## Table: transverse speed of sound, minimum direct gap, Young's modulus and bulk modulus of crystals that contain arsenic

Calculations with r2SCAN+rVV10 in VASP 6.6.1 gave the transverse speed of sound, minimum direct gap, Young's modulus and bulk modulus listed here. The table holds 11 crystals that contain arsenic.

| crystal | structure | transverse speed of sound (km/s) | minimum direct gap (eV) | Young's modulus (GPa) | bulk modulus (GPa) |
|---|---|---|---|---|---|
| InAs | wurtzite | 2.24 | 0.168 | 73 | 59.7 |
| In3As2P | I-4m2 | 2.39 | 0.406 | 79 | 63.3 |
| GaIn3As4 | Pmm2 | 2.41 | 0.206 | 82 | 63.3 |
| GaIn3As4 | P-43m | 2.42 | 0.247 | 83 | 63.0 |
| Al3SbAs2 | I-4m2 | 3.16 | 1.575 | 99 | 70.6 |
| Al2In2AsP3 | Pm | 3.15 | 1.374 | 101 | 77.3 |
| BAsO4 | I-4 | 3.50 | 5.774 | 108 | 59.4 |
| Ga3As2P | I-4m2 | 3.19 | 1.415 | 125 | 79.0 |
| Ga3AsP2 | P3m1 | 3.44 | 1.720 | 134 | 84.8 |
| PbAs2O6 | P-31m | 3.10 | 3.280 | 165 | 135.5 |
| RuAs2 | Pnnm | 3.83 | 0.946 | 293 | 168.5 |

RuAs2 has the highest transverse speed of sound, at 3.83 km/s. InAs has the lowest, at 2.24 km/s. Compare transverse speed of sound and Young's modulus. In most cases, the crystal with the higher transverse speed of sound also has the higher Young's modulus. BAsO4 and PbAs2O6 are one exception. The transverse speed of sound of BAsO4 is higher (3.50 km/s against 3.10 km/s). But its Young's modulus is lower (108 GPa against 165 GPa). For the 5 crystals that contain indium, the mean transverse speed of sound comes to 2.52 km/s. For all other crystals, it comes to 3.37 km/s.